We calculated the distance to the site's neighbours, change in volume per atom, maximum gap near the Fermi level and substitution energy of 9 gallium-doped crystals that contain germanium with PBE, using GPAW, and the results are given below.

```
crystal     crystal structure                      defect  mean distance to neighbours (Å)  change in volume (%)  max. gap near the Fermi level (eV)  substitution energy (eV)
SiGe              zinc blende  Ga-doped, cell of 32 atoms                           2.4636                   0.5                               0.601                     0.136
Ge2SnTeSe2               P3m1  Ga-doped, cell of 24 atoms                           2.8081                  -2.2                               0.375                     0.149
Si3Ge4                    R3m  Ga-doped, cell of 42 atoms                           2.4463                   0.1                               0.341                     0.361
Si5Ge3                     Pm  Ga-doped, cell of 32 atoms                           2.4451                   0.7                               0.268                     0.441
Si2Ge                   P-3m1  Ga-doped, cell of 24 atoms                           2.4380                   0.2                               0.399                     0.483
Si7Ge5                     Cm  Ga-doped, cell of 24 atoms                           2.4311                   0.3                               0.380                     0.520
GeSnC2                   P3m1  Ga-doped, cell of 32 atoms                           2.1017                   0.2                               1.376                     0.679
GeSiC2                  P-4m2  Ga-doped, cell of 32 atoms                           2.0467                   0.5                               1.444                     1.218
Si3GeO8                  Cmmm  Ga-doped, cell of 24 atoms                           1.9622                   3.9                               3.138                     4.044
```

Ga-doped Ge2SnTeSe2 had the largest distance to the site's neighbours, 2.8081 Å, and Ga-doped Si3GeO8 the smallest, 1.9622 Å. Where the distance to the site's neighbours was larger, the substitution energy was usually lower. One exception was Ga-doped Ge2SnTeSe2: its distance to the site's neighbours was larger than that of Ga-doped SiGe (2.8081 Å against 2.4636 Å), yet its substitution energy was higher (0.149 eV against 0.136 eV). All defects were treated as neutral, with energies referred to exchange of atoms with the pure elements.